## Computed band gaps for a set of crystals of three elements

For 8 crystals of three elements, the band gaps were calculated with HSEsol. The program used was VASP 6.6.1. The table below shows the results. All structures had first been relaxed with PBE. The properties were then calculated with another method. The mean atomic mass follows from the chemical formula alone, so it is not a calculated result.

```
crystal          structure  band gap (eV)  mean atomic mass (u)
Zn3Te2Se            Cmc2_1          1.796                    88
LiGaTe2              I-42d          2.291                    83
InCu7O4               P2/m          0.851                    52
AlIn3O6                 R3          3.015                    47
SrMoO3    cubic perovskite          0.000                    46
ScInO3                 R32          4.185                    42
ScNbO4               P-4m2          3.272                    34
ScGaO3                 R3c          5.205                    33
```

When the crystals are compared by band gap, those with a larger band gap mostly have a lower mean atomic mass. LiGaTe2 and SrMoO3 do not follow this tendency. LiGaTe2 has the larger band gap (2.291 eV against 0.000 eV), but its mean atomic mass is higher (83 u against 46 u). ScGaO3 has the largest band gap, 5.205 eV. SrMoO3 has the smallest, 0.000 eV. If we take the 3 crystals that contain scandium, their average band gap is 4.221 eV. The remaining crystals average 1.591 eV.